**Calculated volume per atom, minimum direct gap and density of crystals of space group P3m1**

The values of volume per atom, minimum direct gap and density in this table are calculated, not measured. They come from rev-vdW-DF2 runs in VASP for 13 crystals of space group P3m1. The mean atomic mass is not a calculated result. It follows from the formula.

| crystal | volume per atom (Å³) | minimum direct gap (eV) | mean atomic mass (u) | density (g/cm³) |
|---|---|---|---|---|
| TiSi3C4 | 11.08 | 1.312 | 22.52 | 3.37 |
| WMo2O6 | 11.43 | 1.272 | 52.41 | 7.61 |
| WMo2S6 | 17.85 | 1.522 | 63.12 | 5.87 |
| WMo2Se6 | 20.57 | 1.304 | 94.40 | 7.62 |
| Pt2Sn2SeS7 | 21.00 | 1.242 | 77.58 | 6.14 |
| PtSn3SeS7 | 22.42 | 1.070 | 71.22 | 5.28 |
| ZrHfS4 | 22.49 | 1.527 | 66.33 | 4.90 |
| ZrTiSn2Se4S4 | 23.72 | 0.191 | 68.39 | 4.79 |
| TiSn4Se8S2 | 24.85 | 0.384 | 81.24 | 5.43 |
| WMo2Te6 | 25.58 | 0.960 | 126.82 | 8.23 |
| Ge2SnTeSe2 | 26.03 | 0.378 | 91.59 | 5.84 |
| Ge2BiAsTe5 | 29.38 | 0.406 | 118.57 | 6.70 |
| GeBi2Sb2Te7 | 32.47 | 0.247 | 135.61 | 6.94 |

Sorting by minimum direct gap roughly sorts by volume per atom in the opposite direction. The match is not exact. ZrHfS4 has a larger minimum direct gap than WMo2O6, at 1.527 eV against 1.272 eV. Yet its volume per atom is larger, at 22.49 Å³ against 11.43 Å³. TiSi3C4 and WMo2Se6 are close in minimum direct gap: 1.312 eV and 1.304 eV. In volume per atom they are far apart: 11.08 Å³ and 20.57 Å³. ZrHfS4 has the largest minimum direct gap in the table, at 1.527 eV. ZrTiSn2Se4S4 has the smallest, at 0.191 eV. The mean minimum direct gap is 0.344 eV for the 3 crystals that contain germanium. It is 1.078 eV for the remaining ones.